**Crystals with the half-Heusler structure: linear thermal expansion coefficient at 300 K, elastic constant C11, minimum optical phonon frequency and lattice parameter a**

What follows are the calculated linear thermal expansion coefficient at 300 K, elastic constant C11, minimum optical phonon frequency and lattice parameter a of 7 crystals with the half-Heusler structure. The method was PET-OMAD-S, and the program was UPET 0.3.1.

\begin{tabular}{lrrrr}
\hline
crystal & linear thermal expansion at 300 K (×10⁻⁶/K) & C11 (GPa) & min. optical phonon at Γ (cm⁻¹) & a (Å) \\
\hline
ScNiBi & 11.27 & 176 & 175 & 6.16 \\
ScAuSi & 9.02 & 161 & 220 & 6.12 \\
ZrPtSi & 6.42 & 218 & 211 & 6.07 \\
MgNiSb & 13.76 & 153 & 182 & 6.01 \\
NbRuSi & 9.00 & 231 & 191 & 5.85 \\
MgNiAs & 14.46 & 159 & 183 & 5.73 \\
PdPtSi & 9.03 & 243 & 184 & 5.66 \\
\hline
\end{tabular}

There is a clear tendency here. The linear thermal expansion coefficient at 300 K is usually smaller when the minimum optical phonon frequency is higher. MgNiAs and ScNiBi go against this tendency. MgNiAs has the higher minimum optical phonon frequency, 183 cm⁻¹ against 175 cm⁻¹. Yet its linear thermal expansion coefficient at 300 K is larger, 14.46 ×10⁻⁶/K against 11.27 ×10⁻⁶/K. On average, the linear thermal expansion coefficient at 300 K is 8.37 ×10⁻⁶/K for the 4 crystals that contain silicon. For the rest, it is 13.16 ×10⁻⁶/K.